Crystals of space group Imm2 that contain lead: computed mean nearest-neighbour distance and density of states near the Fermi level

The table below lists mean nearest-neighbour distance and density of states near the Fermi level for 10 crystals of space group Imm2 that contain lead, all calculated with r2SCAN in VASP.

```
crystal	mean nearest-neighbour distance (Å)	DOS within 0.2 eV of the Fermi level (states/eV per atom)
GePb5C4	2.353	0.104
GeSn2Pb7	2.902	0.209
Ge4Sn2Pb3C	2.586	0.153
SiPb2	2.739	0.168
Si4Ge4PbC	2.313	0.131
Si2Ge2PbC	2.131	0.019
Si2SnPbC2	2.239	0.266
GeSnPb	2.718	0.119
ZrNbSnPbO6	2.078	0.247
Ge2Pb5C3	2.401	0.116
```

Knowing the density of states near the Fermi level of a crystal here tells you little about its mean nearest-neighbour distance. For density of states near the Fermi level, the range runs from 0.019 states/eV per atom for Si2Ge2PbC up to 0.266 states/eV per atom for Si2SnPbC2.